### Calculated mean nearest-neighbour distance and density of crystals of space group I4/mmm

Calculated values of mean nearest-neighbour distance and density are given for 8 crystals of space group I4/mmm. All calculations were carried out in VASP 6.6.1 at the TPSS level.

| crystal | mean nearest-neighbour distance (Å) | density (g/cm³) |
|---|---|---|
| Ti2RuMo2 | 2.6627 | 8.6 |
| Sn3SeS2 | 2.8958 | 5.4 |
| Ba2BeN2 | 2.0122 | 5.1 |
| TaNi3 | 2.5467 | 12.3 |
| Sn | 3.2854 | 7.3 |
| Ir | 2.6646 | 21.6 |
| Pt | 2.7366 | 20.9 |
| Cs2PdI2Br4 | 2.8747 | 4.6 |

The lowest density was calculated for Cs2PdI2Br4, 4.6 g/cm³, whereas Ir reaches the highest density in the set, 21.6 g/cm³. For the crystals listed here, the mean nearest-neighbour distance and the density appear to be unrelated. Ti2RuMo2 and Ir have nearly the same mean nearest-neighbour distance (2.6627 Å and 2.6646 Å) but clearly different densities (8.6 g/cm³ and 21.6 g/cm³).